For 8 films that contain silicon we calculated mean nearest-neighbour distance, density of states near the Fermi level and work function with PBE, using VASP 6.6.1, and collected the results in the table.

| crystal | crystal structure | film | mean nearest-neighbour distance (Å) | DOS within 0.2 eV of the Fermi level (states/eV per atom) | work function (eV) |
|---|---|---|---|---|---|
| LaMn2Si2(101) | I4/mmm | 3.8 Å | 2.50 | 0.8 | 4.6 |
| NiSi(100) | Pnma | 5.1 Å | 2.28 | 0.7 | 4.9 |
| HfTi2TaSi4(010) | – | 10 Å, Ta at the surface | 2.50 | 0.7 | 4.3 |
| NiPdSi(110) | half-Heusler | 7.8 Å | 2.35 | 0.6 | 4.8 |
| HfTiSi4(001) | – | 9 Å, Hf at the surface | 2.58 | 0.6 | 3.6 |
| TiNiSi2(100) | – | 8 Å, Ti at the surface | 2.40 | 0.5 | 4.3 |
| ZrSi2(001) | – | 9 Å, Zr at the surface | 2.54 | 0.4 | 4.3 |
| Si3GeC2(100) | I-4m2 | 6.6 Å | 1.94 | 0.2 | 4.4 |

For the work function, the two ends of the table are HfTiSi4(001) at 3.6 eV and NiSi(100) at 4.9 eV. In most pairs, the crystal with the larger work function has the smaller mean nearest-neighbour distance. NiPdSi(110) and Si3GeC2(100) go against this. The work function is 4.8 eV for NiPdSi(110) and 4.4 eV for Si3GeC2(100), while the mean nearest-neighbour distance is 2.35 Å for NiPdSi(110) and 1.94 Å for Si3GeC2(100), so NiPdSi(110) has the larger mean nearest-neighbour distance despite its larger work function.